Here are 13 crystals that contain platinum. We calculated their formation energy, density of states near the Fermi level and basal-plane product of resistivity and mean free path with r2SCAN, using the unnamed code.

<table>
<tr><th>crystal</th><th>formation energy (eV/atom)</th><th>DOS within 0.2 eV of the Fermi level (states/eV per atom)</th><th>basal-plane product of resistivity and mean free path (×10⁻¹⁶ Ω m²)</th></tr>
<tr><td>Pd3Pt (I4/mmm)</td><td>−0.018</td><td>1.97</td><td>4.545</td></tr>
<tr><td>PtRu (WC type)</td><td>0.134</td><td>1.32</td><td>5.360</td></tr>
<tr><td>Cu3AgPt2 (P3m1)</td><td>−0.077</td><td>0.34</td><td>7.247</td></tr>
<tr><td>CuPt (NiAs type)</td><td>0.284</td><td>1.17</td><td>8.145</td></tr>
<tr><td>Al4Pt (I4/mmm)</td><td>−0.395</td><td>0.36</td><td>8.247</td></tr>
<tr><td>TiCuPtW (P4mm)</td><td>−0.177</td><td>0.96</td><td>8.921</td></tr>
<tr><td>MgPt2W (P4/mmm)</td><td>−0.518</td><td>0.48</td><td>9.216</td></tr>
<tr><td>Al4CuPt (I422)</td><td>−0.459</td><td>0.36</td><td>9.502</td></tr>
<tr><td>Al2PtW (P4/mmm)</td><td>−0.451</td><td>0.43</td><td>10.080</td></tr>
<tr><td>BaGa3Pt (I4mm)</td><td>−0.707</td><td>0.45</td><td>11.487</td></tr>
<tr><td>Ag3Pt (I4/mmm)</td><td>−0.013</td><td>0.27</td><td>11.871</td></tr>
<tr><td>Ga3Pt2 (P-3m1)</td><td>−0.642</td><td>0.23</td><td>12.725</td></tr>
<tr><td>LaGa3Pt (I4mm)</td><td>−0.919</td><td>0.42</td><td>13.757</td></tr>
</table>

Put the basal-plane product of resistivity and mean free path next to the formation energy. Mostly, when one goes up, the other goes down. Here's an exception. The basal-plane product of resistivity and mean free path of Ag3Pt, 11.871 ×10⁻¹⁶ Ω m², is larger than the 8.247 ×10⁻¹⁶ Ω m² of Al4Pt. Even so, the formation energy of Ag3Pt is higher: −0.013 eV/atom, where Al4Pt has −0.395 eV/atom. The basal-plane product of resistivity and mean free path runs from 4.545 ×10⁻¹⁶ Ω m² for Pd3Pt up to 13.757 ×10⁻¹⁶ Ω m² for LaGa3Pt.